**Crystals of space group P-3m1 that contain arsenic: density, minimum optical phonon frequency and maximum zone-centre phonon frequency without LO shift from calculation**

The table below lists the density, minimum optical phonon frequency and maximum zone-centre phonon frequency without LO shift of 9 crystals of space group P-3m1 that contain arsenic, all calculated with MACE-MPA-0 in MACE.

<table>
<tr><th>crystal</th><th>density (g/cm³)</th><th>min. optical phonon at Γ (cm⁻¹)</th><th>max. phonon at Γ, no LO shift (cm⁻¹)</th></tr>
<tr><td>VWAs2</td><td>10.29</td><td>145.0</td><td>268.8</td></tr>
<tr><td>VMoAs2</td><td>7.88</td><td>180.6</td><td>272.9</td></tr>
<tr><td>VMnAs2</td><td>6.70</td><td>175.6</td><td>236.7</td></tr>
<tr><td>GaIn2SbAs2</td><td>6.67</td><td>50.6</td><td>124.3</td></tr>
<tr><td>VCrAs2</td><td>6.62</td><td>163.9</td><td>237.3</td></tr>
<tr><td>AlInAs2</td><td>5.68</td><td>76.6</td><td>198.5</td></tr>
<tr><td>CaCd2As2</td><td>5.53</td><td>60.7</td><td>160.9</td></tr>
<tr><td>GaAlAs2</td><td>5.35</td><td>95.0</td><td>221.5</td></tr>
<tr><td>AlBAs2</td><td>4.95</td><td>−198.2</td><td>224.8</td></tr>
</table>

Across the table, densities run from 4.95 g/cm³ for AlBAs2 to 10.29 g/cm³ for VWAs2. Where the density is higher, the minimum optical phonon frequency is usually higher too. One pair that goes against it is GaIn2SbAs2 and GaAlAs2. Although GaIn2SbAs2 has the higher density, 6.67 g/cm³ compared with 5.35 g/cm³, its minimum optical phonon frequency of 50.6 cm⁻¹ is lower than the 95.0 cm⁻¹ of GaAlAs2. Among the 4 crystals that contain vanadium, the mean density is 7.87 g/cm³, compared with 5.64 g/cm³ among the others.

In the table, negative phonon frequencies stand for imaginary ones. An imaginary frequency means the structure is not stable in this form.